Ionisation energy, electron affinity and surface energy of films that contain cadmium

Below are 13 films that contain cadmium with their ionisation energy, electron affinity and surface energy, all computed at the r2SCAN level using VASP 6.6.1.

| crystal | crystal structure | film | ionisation energy (eV) | electron affinity (eV) | surface energy (J/m²) |
|---|---|---|---|---|---|
| CdF2(111) | fluorite | 6.2 Å | 8.60 | 4.62 | 0.48 |
| CdHgS2(100) | Pmn2_1 | 8.5 Å | 6.14 | 4.44 | 0.30 |
| Cd5SeS4(11-20) | R3m | 6.2 Å | 6.05 | 3.95 | 0.46 |
| ZnCdSe2(010) | Pmc2_1 | 7.2 Å | 5.89 | 3.84 | 0.35 |
| ZnCd2TeSe2(11-20) | P3m1 | 4.4 Å | 5.87 | 3.48 | 0.29 |
| MgCd4Te4S(010) | Cm | 4.6 Å | 5.87 | 3.28 | 0.26 |
| ZnCdTeSe(11-20) | R3m | 4.3 Å | 5.81 | 3.32 | 0.28 |
| In4CdP4Se(11-20) | R3m | 4.2 Å | 5.64 | 3.53 | 0.52 |
| Cd5Te4S(11-20) | R3m | 6.8 Å | 5.61 | 3.73 | 0.28 |
| CdPbTeS(11-20) | R3m | 4.2 Å | 5.33 | 3.29 | 0.15 |
| CdSnAs2(110) | I-42d | 8.7 Å | 5.17 | 4.30 | 0.56 |
| CdPbTeSe(11-20) | R3m | 6.4 Å | 5.17 | 3.18 | 0.24 |
| NaCdSb(010) | Pnma | 11.8 Å | 4.06 | 3.47 | 0.43 |

Of all entries, CdSnAs2(110) has the highest surface energy, at 0.56 J/m², and CdPbTeS(11-20) the lowest, at 0.15 J/m². Broadly, a larger electron affinity goes with a higher surface energy in this set. CdHgS2(100) runs against this trend: its electron affinity is larger than that of In4CdP4Se(11-20) (4.44 eV against 3.53 eV), yet its surface energy, at 0.30 J/m², is lower than the 0.52 J/m² of In4CdP4Se(11-20). Here too the tendency fails, for Cd5Te4S(11-20) and NaCdSb(010). Cd5Te4S(11-20) has the larger electron affinity (3.73 eV against 3.47 eV), and still its surface energy is lower (0.28 J/m² against 0.43 J/m² for NaCdSb(010)). Compare ZnCd2TeSe2(11-20) and In4CdP4Se(11-20). Their electron affinities are close, 3.48 eV and 3.53 eV, yet their surface energies are 0.29 J/m² and 0.52 J/m². Mean surface energy: 0.25 J/m² for the 6 crystals that contain tellurium, 0.44 J/m² for the others.